Calculated gap between filled and empty levels, outward shift of the neighbours and maximum shift of a host atom for point defects in crystals that contain oxygen

Using VASP with PBEsol, we computed the gap between filled and empty levels, outward shift of the neighbours and maximum shift of a host atom of 8 point defects in crystals that contain oxygen. The table gives the values.

\begin{tabular}{lrrrrr}
\hline
crystal & crystal structure & defect & gap between filled and empty levels (eV) & mean outward shift of neighbours (Å) & max. shift of a host atom (Å) \\
\hline
BiFeO3 & R3c & Fe vacancy, cell of 29 atoms & 0.00 & 0.2 & 0.25 \\
Zr3TiO8 & I-42m & Ti-on-Zr antisite (4-fold site), cell of 24 atoms & 3.09 & -0.2 & 0.24 \\
AlInCu2O4 & P2/m & Cu vacancy (site 1 of 2), cell of 31 atoms & 0.00 & 0.0 & 0.24 \\
AlInCdO4 & Cm & Al-on-In antisite, −1.6\% biaxial strain in the (11-20) plane, cell of 28 atoms & 0.97 & -0.2 & 0.21 \\
Ga2CuAgO4 & P-6m2 & Ga vacancy, cell of 31 atoms & 0.00 & 0.1 & 0.17 \\
MgAlInO4 & R3m & Mg-on-Al antisite, cell of 28 atoms & 0.00 & 0.1 & 0.14 \\
W3MoO12 & P4mm & Mo-on-W antisite (site 1 of 3), cell of 32 atoms & 0.15 & 0.0 & 0.01 \\
TaNbAg2O6 & R-3 & Ta-on-Nb antisite, cell of 40 atoms & 1.42 & 0.0 & 0.01 \\
\hline
\end{tabular}

In most cases, the crystals with the larger outward shift of the neighbours showed the smaller gap between filled and empty levels. Comparing the Ta-on-Nb antisite in TaNbAg2O6 with the Al-on-In antisite in AlInCdO4 gave an exception. The Ta-on-Nb antisite in TaNbAg2O6 had a larger outward shift of the neighbours, 0.0 Å against −0.2 Å, and still a gap between filled and empty levels that was larger, 1.42 eV against 0.97 eV.